## Crystals that contain niobium: elastic constant C44, elastic constant C33 and shear modulus

For 9 crystals that contain niobium we calculated elastic constant C44, elastic constant C33 and shear modulus with SevenNet-l3i5, using SevenNet, and collected the results in the table.

```
crystal     structure  C44 (GPa)  C33 (GPa)  shear modulus (GPa)
Li2NbVO6          R-3       89.3        235                   78
TaNb4Mo5       P4/mmm       41.4        287                   44
Ti2Ta3NbN6      P-6m2       97.7        421                  124
Nb3Al3N8          P-6       34.5        241                   33
NbN            I4_1md      109.5        402                  141
Ta2NbN3           R32      184.8        810                  193
TiNbO4        P-42_1m       73.4        361                   78
NaNb4O5F       P4/mmm       24.1        196                   57
NbTeF2         P4/mmm       15.9        253                   34
```

Crystals with a higher elastic constant C33 mostly have a higher elastic constant C44 as well. Compare TaNb4Mo5 with Li2NbVO6. With 287 GPa, TaNb4Mo5 has a higher elastic constant C33 than Li2NbVO6 (235 GPa), and still its elastic constant C44 of 41.4 GPa is lower than that of Li2NbVO6, which is 89.3 GPa.